The table covers 11 sheets that contain tellurium. Their ionisation energy and band gap were obtained from calculations with HSE06@PBE in GPAW. Geometries were taken from a prior relaxation with r2SCAN+D3(BJ).

```
crystal,form,ionisation energy (eV),band gap (eV)
TeSeO6,2 layers,10.46,4.222
Hg4TeSO8,single layer,7.97,3.720
Bi2TeSe2,"parallel, Se over Te",5.89,1.295
Ga4TeSe3,2 layers,5.81,2.019
InTe,2 layers,5.36,1.573
AlTe,2 layers,5.30,2.330
MoTe4Br,2 layers,5.15,1.398
Sb4Te5Se,single layer,5.06,0.949
MoTeSe,4 layers,5.05,0.970
AsPTe3,2 layers,4.68,0.689
WTeSe,4 layers,4.30,1.159
```

The band gap follows the ionisation energy in most cases: a higher ionisation energy, a larger band gap. The trend does not hold for Bi2TeSe2 compared with AlTe. With an ionisation energy of 5.89 eV against 5.30 eV, Bi2TeSe2 still has the smaller band gap, 1.295 eV against 2.330 eV. TeSeO6 marks the upper end of the band gap range with 4.222 eV, and AsPTe3 the lower end with 0.689 eV.